Computed minimum optical phonon frequency, mean nearest-neighbour distance and maximum zone-centre phonon frequency without LO shift for a set of crystals that contain indium

For each of 9 crystals that contain indium, the table gives the minimum optical phonon frequency, mean nearest-neighbour distance and maximum zone-centre phonon frequency without LO shift as calculated with PBE in VASP 6.6.1.

```
crystal	structure	min. optical phonon at Γ (cm⁻¹)	mean nearest-neighbour distance (Å)	max. phonon at Γ, no LO shift (cm⁻¹)
AlInO3	cubic perovskite	-298.8	2.01	758.9
ScIn3O6	P-3m1	-63.1	2.14	593.3
LiInO2	I4_1/amd	117.3	2.19	532.2
YSc2InN4	I-4m2	133.6	2.26	492.5
In2AsN	P3m1	32.0	2.32	484.0
AlIn4As2P3	R3m	35.5	2.54	413.7
BaInF3	cubic perovskite	-201.8	2.59	192.5
In4Sb3As	P-4m2	37.7	2.81	184.3
GaInSe2	P4/mmm	50.0	2.88	140.7
```

Of the crystals listed, GaInSe2 has the largest mean nearest-neighbour distance (2.88 Å) and AlInO3 the smallest (2.01 Å). Sorting the table by maximum zone-centre phonon frequency without LO shift yields precisely the reverse of the order by mean nearest-neighbour distance. In the table of phonon frequencies, negative values denote imaginary frequencies. An imaginary frequency indicates that the structure is not stable in this form.